Table of minimum optical phonon frequency and mean nearest-neighbour distance for crystals of two elements

The minimum optical phonon frequency and mean nearest-neighbour distance given here for 16 crystals of two elements are calculated values, obtained with MACE-MPA-0 in MACE 0.3.16. The mean atomic mass is not a result of the calculations but follows from the chemical formula.

```
crystal   structure  min. optical phonon at Γ (cm⁻¹)  mean atomic mass (u)  mean nearest-neighbour distance (Å)
Mn2N          P-31m                              101                  41.3                                 1.94
CrN         WC type                              307                  33.0                                 2.01
MoN        P6_3/mmc                              105                  55.0                                 2.16
FeS2           Pnnm                              171                  40.0                                 2.22
MnNi        WC type                              152                  56.8                                 2.49
Ge4Pb         I-4m2                               35                  99.5                                 2.55
Cu5W         P6_322                               58                  83.6                                 2.59
Fe3Pd5           Pm                               62                  87.5                                 2.62
TaMo3         Pm-3n                               68                 117.2                                 2.62
Fe3Pt5           Pm                               47                 142.9                                 2.64
CoPt         P4/mmm                              147                 127.0                                 2.66
PdRh         P4/mmm                              141                 104.7                                 2.74
TiV         WC type                              -83                  49.4                                 2.79
Ag3Pd        I4/mmm                              108                 107.5                                 2.89
WSn2         P6_222                               51                 140.4                                 2.90
MgPb3    Cu3Au type                               42                 161.5                                 3.46
```

As a rule, crystals whose mean atomic mass is higher also have a larger mean nearest-neighbour distance. The tendency is not followed by Ge4Pb and TiV. Although the mean atomic mass of Ge4Pb is higher (99.5 u against 49.4 u), its mean nearest-neighbour distance is smaller than that of TiV (2.55 Å against 2.79 Å). The mean nearest-neighbour distance ranges from 1.94 Å for Mn2N to 3.46 Å for MgPb3.

In the table, negative phonon frequencies denote imaginary frequencies, which indicate that the structure is not stable in this form.